Formation energy and volume per atom for crystals of three elements

For 9 crystals of three elements, the table shows formation energy and volume per atom. These are results of MS2 calculations run in VASP 6.6.1. Unlike the other columns, mean atomic mass follows from the formula alone.

| crystal | structure | formation energy (eV/atom) | volume per atom (Å³) | mean atomic mass (u) |
|---|---|---|---|---|
| Ni2RuPb | Heusler | 0.38 | 13.779 | 106.4 |
| Ge5Sn2C | P3m1 | 0.33 | 22.458 | 76.6 |
| SiGe2Sn | R3m | 0.10 | 24.823 | 73.0 |
| SiGe5Sn2 | P3m1 | 0.09 | 25.437 | 78.6 |
| AgBiTe2 | P4/mmm | -0.04 | 28.611 | 143.0 |
| P2SeO2 | I4/mmm | -0.21 | 12.384 | 34.6 |
| Cd2SeS | P6_3mc | -0.59 | 27.017 | 84.0 |
| YGaN2 | R3m | -0.85 | 14.692 | 46.7 |
| YVO4 | I4_1/amd | -3.16 | 13.392 | 34.0 |

The mean atomic mass and the volume per atom broadly rise together in this table. Not every pair follows the tendency. Ni2RuPb has a higher mean atomic mass than SiGe2Sn (106.4 u and 73.0 u), but its volume per atom is smaller (13.779 Å³ and 24.823 Å³). Taking the 3 crystals that contain germanium, the volume per atom averages 24.239 Å³, against 18.312 Å³ for the remainder.